For 14 crystals of space group P3m1, the formation energy and density were computed at the PBEsol level in GPAW 26.7.0 and are listed here. The mean atomic mass was not a result of the calculations. It follows from the formula.

```
crystal       formation energy (eV/atom)  density (g/cm³)  mean atomic mass (u)
VAlC2                               0.19             4.04                  25.5
Si11C                               0.17             2.40                  26.7
MgZn3S4                            -0.96             3.61                  43.6
Zn3BeSeS3                          -0.79             4.21                  47.5
BaTiCO                             -1.11             4.84                  53.3
ZrHfNb2N4                          -1.59             9.69                  63.9
Al3Ga3Sb2As4                       -0.26             4.63                  69.4
LaAgSO                             -1.75             5.70                  73.7
TaMoCO                             -0.85            11.82                  76.2
In2BAs3                             0.17             5.57                  77.5
ZnSnSe2                            -0.39             4.99                  85.5
TaWCN                              -0.52            15.40                  97.7
Ge2SnPb5C4                          1.02             8.80                 112.3
CdSnPbSe3                          -0.47             7.32                 112.5
```

The highest density in the table was found for TaWCN, at 15.40 g/cm³. The lowest density was that of Si11C, at 2.40 g/cm³. On the whole, the density tended to be higher where the mean atomic mass was higher. Comparing ZnSnSe2 with ZrHfNb2N4 gave an exception. ZnSnSe2 had a higher mean atomic mass, 85.5 u against 63.9 u, and still a density that was lower, 4.99 g/cm³ against 9.69 g/cm³. More room per atom (28.456 Å³ for ZnSnSe2, 10.953 Å³ for ZrHfNb2N4) explained why ZnSnSe2 was less dense than ZrHfNb2N4 even with heavier atoms. It was not shown by these calculations that all the crystals can be made. Some of them are only on paper.